The table below gives density of states near the Fermi level and lattice parameter a for 8 crystals of space group P3m1 that contain bismuth, calculated with rev-vdW-DF2 using CP2K 2026.2. Unlike the other columns, the mean atomic mass does not come from the calculations but from the formula of each crystal.

| crystal | DOS within 0.2 eV of the Fermi level (states/eV per atom) | mean atomic mass (u) | a (Å) |
|---|---|---|---|
| AuBiSe2 | 0.27 | 141 | 4.3599 |
| AuBiS2 | 0.27 | 118 | 4.2128 |
| AuBiTe2 | 0.28 | 165 | 4.6837 |
| CuPdSnBi | 0.41 | 124 | 4.3143 |
| NbBiCl | 0.60 | 112 | 3.2961 |
| InCuSnBi | 0.52 | 127 | 4.5766 |
| CuAuSnBi | 0.46 | 147 | 4.4828 |
| NbBiBr | 0.71 | 127 | 3.3667 |

Across the table, a larger lattice parameter a tends to go with a higher mean atomic mass. CuPdSnBi and NbBiBr are an example where the tendency fails: the lattice parameter a of CuPdSnBi is larger (4.3143 Å against 3.3667 Å), and still its mean atomic mass, 124 u, is lower than the 127 u found for NbBiBr. Averaging the lattice parameter a over the 4 crystals that contain gold gives 4.4348 Å. The same average over the other crystals gives 3.8884 Å. Take the series AuBiS2 4.2128 Å, AuBiSe2 4.3599 Å, AuBiTe2 4.6837 Å. One element is replaced by the next one down its group each time, and each step raises the lattice parameter a.